The table below lists formation energy and net spin moment per atom for 14 crystals that contain manganese, all calculated with PBE+U in VASP.

```
crystal                 formation energy (eV/atom)  net moment per atom (μB)
Na2MnFeO3 (P2_12_12_1)                       -1.66                     0.143
Mn2Ag2F7 (Imma)                              -2.28                     0.818
Ca2MnIrO6 (P2_1/c)                           -2.33                     0.201
Rb2Mn3SnO9 (P6_3/m)                          -1.77                     0.600
Y2MnFeO6 (P2_1/c)                            -2.95                     0.100
ZrMn2O4 (P4_322)                             -2.80                     0.000
CsKMn2F8 (P4/n)                              -2.96                     0.667
MnCrAg2F7 (Imma)                             -2.38                     0.727
Na2Mn2O3F2 (C2/m)                            -2.14                     0.889
LiMn3Ni4O12 (Im-3)                           -1.33                     0.700
MnAgBO3 (C2/c)                               -1.93                     0.000
MnZn3InO6 (Cm)                               -1.87                     0.000
NaLiMn2O3 (P2_12_12_1)                       -1.89                     0.000
SrMn2O4 (Pnma)                               -2.33                     1.143
```

In this set the formation energy is highest for LiMn3Ni4O12 (-1.33 eV/atom) and lowest for CsKMn2F8 (-2.96 eV/atom). Across these crystals, formation energies and net spin moments per atom vary without evident connection. Averaged over the 11 crystals that contain oxygen, the formation energy is -2.09 eV/atom, against -2.54 eV/atom for the rest.

Calculations of this kind do not show whether all of these crystals can be made, and some exist only on paper.